# Calculated elastic constant C33, elastic constant C12, formation energy and maximum zone-centre phonon frequency without LO shift: crystals of space group P-6m2

Each row is one of 11 crystals of space group P-6m2, with its elastic constant C33, elastic constant C12, formation energy and maximum zone-centre phonon frequency without LO shift as calculated with PBEsol in the unnamed code.

| crystal | C33 (GPa) | C12 (GPa) | formation energy (eV/atom) | max. phonon at Γ, no LO shift (cm⁻¹) |
|---|---|---|---|---|
| Ta3Nb2N5 | 838.2 | 217.8 | -1.33 | 626.08 |
| NbMo3N4 | 782.2 | 204.2 | -0.77 | 620.24 |
| NbMoN2 | 754.4 | 190.4 | -0.89 | 576.30 |
| TiTaCo6 | 486.8 | 187.4 | -0.26 | 308.25 |
| HfNbV2N4 | 664.5 | 180.1 | -1.31 | 688.51 |
| Zr3HfN4 | 549.9 | 147.8 | -1.88 | 650.44 |
| Ni2SbAs | 212.4 | 115.7 | -0.29 | 290.33 |
| TiAl2Rh | 265.1 | 80.1 | -0.52 | 346.59 |
| MgTi4InC2 | 216.7 | 75.3 | -0.64 | 648.29 |
| Y2AgAuO4 | 277.7 | 65.7 | -2.29 | 667.82 |
| Ca6InAg | 48.3 | 26.7 | -0.14 | 211.48 |

Most of the time, the crystal with the higher formation energy is the one with the lower maximum zone-centre phonon frequency without LO shift. Not every pair fits. With -1.31 eV/atom, HfNbV2N4 has a higher formation energy than Zr3HfN4 (-1.88 eV/atom), and still its maximum zone-centre phonon frequency without LO shift of 688.51 cm⁻¹ is higher than that of Zr3HfN4, 650.44 cm⁻¹. Look also at MgTi4InC2 and NbMoN2. With -0.64 eV/atom against -0.89 eV/atom, MgTi4InC2 has the higher formation energy, but its maximum zone-centre phonon frequency without LO shift of 648.29 cm⁻¹ is higher than the 576.30 cm⁻¹ of NbMoN2, so this pair breaks the tendency as well.